# A table of crystals that contain sodium with their mean nearest-neighbour distance and band gap

Using CP2K with optB88-vdW, the mean nearest-neighbour distance and band gap were calculated for each of 9 crystals that contain sodium, and the table records the results.

```
crystal,structure,mean nearest-neighbour distance (Å),band gap (eV)
NaLaZr2O6,P4/mmm,2.222,3.10
NaBF4,Cmcm,1.568,8.01
NaPb,R-3m,3.402,0.00
NaPdSi2,Cmcm,2.577,0.00
NaS,P6_3/mmc,2.554,1.10
Na2GaInS4,I-4,2.456,2.00
Cs2NaYCl6,Fm-3m,2.861,5.09
K2NaInF6,Fm-3m,2.295,5.35
Na3Sb,P6_3/mmc,3.130,0.48
```

Of all entries, NaPb had the largest mean nearest-neighbour distance (3.402 Å) and NaBF4 the smallest mean nearest-neighbour distance (1.568 Å). The table showed a tendency for the band gap to be smaller in crystals whose mean nearest-neighbour distance was larger. This did not hold for Cs2NaYCl6 and NaS. Although the mean nearest-neighbour distance was larger for Cs2NaYCl6 (2.861 Å) than for NaS (2.554 Å), the band gap of Cs2NaYCl6 (5.09 eV) was larger than that of NaS (1.10 eV).